**Log entry: mean nearest-neighbour distance and surface energy of films with (110) faces that contain tellurium**

Here are mean nearest-neighbour distance and surface energy for 12 films with (110) faces that contain tellurium. All values come from PET-OMat-S calculations run in UPET 0.3.1.

| crystal | crystal structure | film | mean nearest-neighbour distance (Å) | surface energy (J/m²) |
|---|---|---|---|---|
| InTe(110) | rock salt | 20.0 Å | 3.0850 | 0.24 |
| CaTe(110) | rock salt | 4.5 Å | 3.0163 | 0.47 |
| PbTe(110) | rock salt | 4.6 Å | 3.0629 | 0.15 |
| Ag4TeSe5(110) | I4/m | 12.3 Å | 2.6801 | 0.29 |
| CdTe(110) | zinc blende | 11.4 Å | 2.8272 | 0.20 |
| SrTe(110) | rock salt | 11.7 Å | 3.2895 | 0.57 |
| NbTe4(110) | P4/mcc | 9.4 Å | 2.8339 | 0.06 |
| LiInTe2(110) | I-42d | 11.5 Å | 2.7601 | 0.28 |
| TeSe(110) | P4/mmm | 8.6 Å | 2.8162 | 0.04 |
| Pb5TeS4(110) | I4/m | 6.7 Å | 2.7626 | 0.28 |
| CsKTe3(110) | Cmc2_1 | 6.9 Å | 3.1532 | 0.12 |
| HgTe(110) | zinc blende | 14.1 Å | 2.8265 | 0.10 |

The mean nearest-neighbour distance runs from 2.6801 Å for Ag4TeSe5(110) up to 3.2895 Å for SrTe(110). Knowing the mean nearest-neighbour distance here doesn't tell you much about the surface energy.